Calculations with PBE in the unnamed plane-wave code yield the Poisson's ratio, electronic permittivity, Debye temperature and effective electron mass for 6 crystals that contain tellurium. These values make up the table.

| crystal | Poisson's ratio | electronic relative permittivity | elastic Debye temperature (K) | electron mass (mₑ) |
|---|---|---|---|---|
| LiYTe2 (R3m) | 0.400 | 5.335 | 100 | 2.278 |
| BaZrAg2Te4 (Cmm2) | 0.295 | 7.641 | 127 | 0.506 |
| Cs2LaYZn2Te6 (C2/m) | 0.301 | 6.303 | 122 | 0.354 |
| Mg6Te2SeS3 (P31m) | 0.340 | 4.759 | 258 | 0.238 |
| Mg3TeS2 (P3m1) | 0.337 | 4.691 | 274 | 0.237 |
| Mg3Te2Se (P3m1) | 0.337 | 5.306 | 205 | 0.193 |

The effective electron mass ranges from 0.193 mₑ for Mg3Te2Se to 2.278 mₑ for LiYTe2. On the whole, the crystals with the higher Debye temperature are those with the smaller effective electron mass.

Compare BaZrAg2Te4 with Cs2LaYZn2Te6. The Debye temperature is 127 K for BaZrAg2Te4 and 122 K for Cs2LaYZn2Te6. The effective electron mass, however, is 0.506 mₑ for BaZrAg2Te4 and 0.354 mₑ for Cs2LaYZn2Te6, so it is larger for BaZrAg2Te4. For the 3 crystals that contain magnesium, the mean effective electron mass is 0.223 mₑ. It is 1.046 mₑ for all other crystals.